### Computed effective hole mass, density and band gap of crystals of space group Cm

Calculations with the unnamed code at the r2SCAN level supply the effective hole mass, density and band gap of the 9 crystals of space group Cm assembled in the table. Mean atomic masses are included for reference and follow from the formulas rather than from any calculation.

| crystal | hole mass (mₑ) | density (g/cm³) | mean atomic mass (u) | band gap (eV) |
|---|---|---|---|---|
| AlGa3Te2S4 | 1.7 | 3.959 | 62.0 | 2.429 |
| Al3GaTe2S4 | 1.7 | 3.432 | 53.4 | 2.349 |
| Y3Al2GaIn2N8 | 1.4 | 6.245 | 45.8 | 1.733 |
| SiGe3Sn2N8 | 0.8 | 6.584 | 42.5 | 1.612 |
| Zn2CdTe2Se | 0.2 | 5.606 | 96.2 | 1.228 |
| Cd2PbTe2Se | 0.6 | 5.978 | 127.7 | 1.186 |
| AlGa2Cd3Sb3Te3 | 0.1 | 5.430 | 104.3 | 0.641 |
| Al5Ga6InSb9As3 | 0.1 | 4.928 | 82.9 | 0.625 |
| Al2GaBSb2As2 | 0.1 | 4.734 | 66.0 | 0.457 |

The band gap spans the range from 0.457 eV for Al2GaBSb2As2 to 2.429 eV for AlGa3Te2S4. In most of these crystals a larger band gap is matched by a larger effective hole mass, although this holds as a tendency rather than a rule. A counterexample is provided by Zn2CdTe2Se, whose band gap is larger than that of Cd2PbTe2Se (1.228 eV against 1.186 eV) while its effective hole mass is smaller (0.2 mₑ against 0.6 mₑ). Averaged over the 3 crystals that contain antimony, the band gap is 0.574 eV, while the other crystals average 1.756 eV.

Calculations of this kind do not show whether all of these crystals can be made, and some of them exist only on paper.